A table of net spin moments per atom for crystals that contain lithium

Using GPAW with RPBE, the net spin moments per atom were calculated for 6 crystals that contain lithium, and the table below gives the values. All calculations start from structures relaxed earlier with PBEsol. No calculation is needed for the mean atomic mass, which is given by the formula.

\begin{tabular}{lrr}
\hline
crystal & net moment per atom (μB) & mean atomic mass (u) \\
\hline
Li2MoF6 (P4\_2/mnm) & 0.222 & 24.87 \\
Li3Ni3AgO8 (R-3m) & 0.186 & 28.85 \\
LiFePO4 (I-4) & 0.571 & 22.54 \\
LiFeAgTe2 (C2/m) & 0.638 & 85.17 \\
LiFePO4 (Pnma) & 0.571 & 22.54 \\
LiVSeS (Cm) & 0.000 & 42.23 \\
\hline
\end{tabular}

Among these crystals, the largest net spin moment per atom belongs to LiFeAgTe2 (0.638 μB) and the smallest net spin moment per atom to LiVSeS (0.000 μB). As far as this table shows, the net spin moment per atom cannot be told from the mean atomic mass. Taken on their own, the 3 crystals that contain iron give a mean net spin moment per atom of 0.593 μB, against 0.136 μB for the rest.